**Computed basal-plane lattice thermal conductivity at 300 K, Poisson's ratio and longitudinal speed of sound for a set of crystals that contain barium**

We report the basal-plane lattice thermal conductivity at 300 K, Poisson's ratio and longitudinal speed of sound of 6 crystals that contain barium, calculated at the PBEsol level with VASP.

| crystal | basal-plane lattice thermal conductivity at 300 K (W/(m K)) | Poisson's ratio | longitudinal speed of sound (km/s) |
|---|---|---|---|
| BaHgO2 (R-3m) | 5.77 | 0.397 | 3.2 |
| BaPdTe (I4_1md) | 2.25 | 0.317 | 3.6 |
| BaCaLi2Sb2 (P-3m1) | 2.34 | 0.185 | 4.1 |
| BaCu2S2 (I4/mmm) | 1.98 | 0.301 | 4.6 |
| BaTiO3 (R3m) | 5.69 | 0.297 | 5.7 |
| Ba3HfSn2O9 (P-3m1) | 5.29 | 0.243 | 6.2 |

In broad terms, the longitudinal speed of sound tends to be lower where the Poisson's ratio is higher. BaTiO3 and BaCaLi2Sb2 run counter to this tendency. The Poisson's ratio of BaTiO3 (0.297) exceeds that of BaCaLi2Sb2 (0.185), whereas the longitudinal speed of sound of BaTiO3 (5.7 km/s) is higher than that of BaCaLi2Sb2 (4.1 km/s). Values of the longitudinal speed of sound range from 3.2 km/s for BaHgO2 to 6.2 km/s for Ba3HfSn2O9.